# Films that contain gallium and their mean nearest-neighbour distance and band gap

Calculations with PBE in VASP provided the mean nearest-neighbour distance and band gap for the 10 films that contain gallium in the following table.

```
crystal,crystal structure,film,mean nearest-neighbour distance (Å),band gap (eV)
Cs2GaAgF6(110),Fm-3m,9.5 Å,2.21,2.6
GaP(10-10),wurtzite,6.7 Å,2.32,1.6
Al2GaP3(010),Imm2,17.5 Å,2.37,1.2
GaIn2AsP2(100),Imm2,4.2 Å,2.42,1.8
Al3Ga2Co5(110),–,"10 Å, Ga at the surface",2.44,0.0
GaIn2As2P(100),Imm2,4.2 Å,2.44,1.6
AlGa2Sb2As(100),Imm2,4.3 Å,2.55,0.8
GaAlSb2(11-20),P3m1,8.8 Å,2.67,1.0
Ti2AlGa(110),P4/mmm,8.0 Å,2.77,0.0
GaIn3Sb4(010),Cm,9.2 Å,2.78,0.7
```

- Across the table, band gap and mean nearest-neighbour distance tend to move in opposite directions: where the band gap is larger, the mean nearest-neighbour distance is mostly smaller.
- For GaAlSb2(11-20) and Al3Ga2Co5(110), the tendency is reversed. Although GaAlSb2(11-20) has the larger band gap (1.0 eV against 0.0 eV), its mean nearest-neighbour distance of 2.67 Å is larger than that of Al3Ga2Co5(110), 2.44 Å.
- Split by whether they contain aluminium, the crystals give mean values of band gap of 0.6 eV for the 5 that do and 1.7 eV for those that do not.